The table below lists the maximum atomic spin moment and maximum gap near the Fermi level of 13 point defects in crystals that contain chlorine, all calculated with PBEsol in VASP 6.6.1.

| crystal | crystal structure | defect | max. spin moment of an atom (μB) | max. gap near the Fermi level (eV) |
|---|---|---|---|---|
| YClO | P4/nmm | Y vacancy, cell of 23 atoms | 0.43 | 4.29 |
| Cs2MnCl4 | I4/mmm | Sb-doped, cell of 28 atoms | 4.36 | 0.75 |
| RbCl | rock salt | Cl interstitial, cell of 33 atoms | 0.32 | 4.34 |
| RbNiCl3 | P6_3/mmc | Co-doped, cell of 30 atoms | 2.44 | 0.45 |
| Ca2AsCl | P3m1 | As vacancy, cell of 35 atoms | 0.03 | 0.62 |
| NaMnCl3 | R-3 | Cl vacancy, cell of 29 atoms | 4.39 | 1.49 |
| Cs2BrCl | P4/mmm | 25% S, +1.2% biaxial strain in the (001) plane | 0.48 | 3.65 |
| LiCl | rock salt | H interstitial, cell of 33 atoms | 0.30 | 2.61 |
| Ba2BrClF2 | P4mm | H interstitial, cell of 25 atoms | 0.30 | 1.52 |
| CdCl2 | – | S-doped, sheet, cell of 36 atoms | 0.44 | 3.03 |
| Na3Li3I2Cl4 | P2/m | Cl vacancy (site 1 of 2), cell of 23 atoms | 0.02 | 1.49 |
| Cs2LiInCl6 | Fm-3m | 8.33% O | 0.68 | 2.46 |
| AlCl3 | – | 4.17% Se, sheet | 0.52 | 3.73 |

In this table, the maximum atomic spin moment and the maximum gap near the Fermi level show no clear relation to each other. Of the crystals in the table, the Cl vacancy in NaMnCl3 has the largest maximum atomic spin moment, at 4.39 μB, and the Cl vacancy in Na3Li3I2Cl4 the smallest, at 0.02 μB.